We start from a table of 6 barium vacancies. For each one it gives the maximum shift of a host atom and outward shift of the neighbours, as calculated with LDA in VASP.

```
crystal       crystal structure                                                                 defect  max. shift of a host atom (Å)  mean outward shift of neighbours (Å)
Ba2TiSnO6                 Fm-3m                                           Ba vacancy, cell of 29 atoms                            0.1                                  0.05
BaCuP                  P6_3/mmc                                           Ba vacancy, cell of 23 atoms                            0.1                                 −0.02
BaAl4                    I4/mmm  Ba vacancy, +1.5% biaxial strain in the (001) plane, cell of 24 atoms                            0.0                                 −0.02
Ba2CaWO6                   I4/m                                           Ba vacancy, cell of 29 atoms                            0.3                                  0.09
Ba2Sr2RuMoO8               Amm2                             Ba vacancy (site 2 of 2), cell of 27 atoms                            0.1                                  0.05
Ba2CaOsO6                 Fm-3m                                           Ba vacancy, cell of 29 atoms                            0.1                                  0.07
```

If we order the crystals by maximum shift of a host atom, the outward shift of the neighbours mostly increases along the list as well.